Runs in GPAW with PW91 gave the density of states near the Fermi level and Fermi velocity of the 8 crystals that contain nickel listed in the table. Structures used here came from an earlier relaxation with PBEsol. Unlike the other columns, the mean atomic mass followed directly from the formula.

| crystal | mean atomic mass (u) | DOS within 0.2 eV of the Fermi level (states/eV per atom) | mean Fermi velocity (×10⁵ m/s) |
|---|---|---|---|
| NiRu3 (Pmmm) | 90.5 | 1.21 | 3.79 |
| Ni3Pt (Cu3Au type) | 92.8 | 1.61 | 2.60 |
| NiAgAsCl (R3m) | 69.2 | 0.66 | 2.79 |
| ZnNiSn2 (P-3m1) | 90.4 | 0.39 | 8.87 |
| AlNiCuIr (P4mm) | 85.4 | 0.66 | 3.22 |
| NiSe (NiAs type) | 68.8 | 0.62 | 4.48 |
| NiSb (NiAs type) | 90.2 | 0.52 | 6.56 |
| FeNi (R-3m) | 57.3 | 0.91 | 3.52 |

The highest Fermi velocity in the table was found for ZnNiSn2, at 8.87 ×10⁵ m/s. The lowest Fermi velocity was that of Ni3Pt, at 2.60 ×10⁵ m/s. The table showed a tendency for the Fermi velocity to be lower in crystals whose density of states near the Fermi level was higher. One case ran the other way: NiRu3, with the higher density of states near the Fermi level (1.21 states/eV per atom against 0.66 states/eV per atom for NiAgAsCl), had a Fermi velocity of 3.79 ×10⁵ m/s, higher than the 2.79 ×10⁵ m/s of NiAgAsCl.